For 11 crystals of two elements, the band gaps were calculated with G0W0@PBE, using ABINIT, and are collected in the table. The geometries used here were obtained from an earlier relaxation with PBEsol. Values of mean atomic mass are taken from the formula and were not calculated.

| crystal | structure | mean atomic mass (u) | band gap (eV) |
|---|---|---|---|
| TlI | CsCl type | 165.64 | 2.264 |
| Li2S | P6_3/mmc | 15.31 | 4.799 |
| Na2S | antifluorite | 26.01 | 4.282 |
| ZrO2 | P4_2/nmc | 41.07 | 5.490 |
| CsCl | P6_3/mmc | 84.18 | 7.192 |
| KCl | CsCl type | 37.27 | 7.907 |
| ZrO2 | fluorite | 41.07 | 4.842 |
| TiO2 | P4_2/nmc | 26.62 | 3.803 |
| SiGe | Cm | 50.36 | 0.940 |
| CsCl | CsCl type | 84.18 | 7.881 |
| RbCl | CsCl type | 60.46 | 7.674 |

The largest band gap in the table is found for KCl (7.907 eV), the smallest for SiGe (0.940 eV). The mean atomic mass and the band gap do not appear to be related in any clear way here. Among the listed crystals, 4 contain chlorine. Their mean band gap is 7.663 eV, compared with 3.774 eV for the rest.